We calculated the density of states near the Fermi level, Fermi velocity and formation energy of 17 crystals that contain copper with PBEsol in SIESTA 5.4.2. The table reports the results. The mean atomic mass in the table comes from the chemical formula, not from the calculations.

```
crystal,DOS within 0.2 eV of the Fermi level (states/eV per atom),mean Fermi velocity (×10⁵ m/s),formation energy (eV/atom),mean atomic mass (u)
In2Cu (P4/mmm),0.342,11.71,0.12,98
InCuPd (P3m1),0.354,8.40,-0.20,95
TaAlCuAg (P4mm),0.294,6.50,-0.08,95
InCu2Sn (Cmmm),0.339,10.58,0.20,90
NiCuPdSb (Pmmm),0.700,4.39,-0.09,88
Cu2TeSe (P-6m2),0.536,6.51,0.03,83
InCoCu (P3m1),1.028,2.56,0.30,79
Cu3Sn (Fm-3m),0.205,12.73,0.05,77
AlCuRu2 (Pmm2),0.931,2.83,-0.06,73
ZrTiCu2 (Amm2),1.167,1.93,-0.04,67
GaCoNiCu (F-43m),1.214,2.32,-0.05,63
CoCu3 (R-3m),0.667,4.20,0.08,62
CoCu2 (I4/mmm),0.808,3.60,0.13,62
Fe2NiCu (Cm),0.739,3.32,0.09,58
AlCu3 (P4/mmm),0.297,10.19,-0.19,54
Al3Cu (Cmmm),0.344,11.31,-0.05,36
Al3Cu (P-3m1),0.325,10.07,-0.03,36
```

The density of states near the Fermi level ranges from 0.205 states/eV per atom for Cu3Sn to 1.214 states/eV per atom for GaCoNiCu. Crystals with a higher density of states near the Fermi level tend to have a lower Fermi velocity. One exception is Al3Cu (Cmmm). Its density of states near the Fermi level of 0.344 states/eV per atom exceeds the 0.294 states/eV per atom of TaAlCuAg, but its Fermi velocity (11.31 ×10⁵ m/s) is higher than that of TaAlCuAg (6.50 ×10⁵ m/s).